Using EAM in LAMMPS 22 Jul 2025, we obtained the change in volume per atom and distance to the site's neighbours of 15 nickel-doped crystals. The table shows them.

| crystal | crystal structure | defect | change in volume (%) | mean distance to neighbours (Å) |
|---|---|---|---|---|
| Ta | bcc | Ni-doped, cell of 32 atoms | -1.1 | 2.7939 |
| Ti | hcp | Ni-doped, cell of 36 atoms | -1.1 | 2.8812 |
| Au | hcp | Ni-doped, cell of 36 atoms | -0.9 | 2.8395 |
| AuPt | R-3m | Ni-doped, cell of 32 atoms | -0.8 | 2.7876 |
| Pd2Pt | P-3m1 | Ni-doped, cell of 24 atoms | -0.7 | 2.7288 |
| Pd | fcc | Ni-doped, cell of 27 atoms | -0.7 | 2.7235 |
| PtMo3 | Pm-3n | Ni-doped, cell of 32 atoms | -0.6 | 2.7919 |
| Ta2Cu3 | I4/mmm | Ni-doped, cell of 25 atoms | -0.6 | 2.6545 |
| Mo | bcc | Ni-doped, cell of 32 atoms | -0.5 | 2.6879 |
| AuPd | R-3m | Ni-doped, +1% biaxial strain in the (0001) plane, cell of 32 atoms | -0.4 | 2.7929 |
| TaCo2 | cubic Laves | Ni-doped, cell of 24 atoms | -0.2 | 2.3920 |
| Al4Cu | I4/mmm | Ni-doped, cell of 25 atoms | -0.2 | 2.7475 |
| FePd3 | Cu3Au type | Ni-doped, cell of 32 atoms | 0.0 | 2.7071 |
| TaAlCo2 | Heusler | Ni-doped, cell of 32 atoms | 0.0 | 2.6071 |
| FeCo | CsCl type | Ni-doped, cell of 32 atoms | 0.1 | 2.4544 |

On average, the change in volume per atom is 0.0 % for the 3 crystals that contain cobalt. For the rest, it is -0.6 %. The distance to the site's neighbours largely runs against the change in volume per atom. Crystals with a larger change in volume per atom mostly show a smaller distance to the site's neighbours. Compare Ni-doped AuPd with Ni-doped Pd. The change in volume per atom of Ni-doped AuPd is larger, at -0.4 % against -0.7 %. But its distance to the site's neighbours is larger, at 2.7929 Å against 2.7235 Å.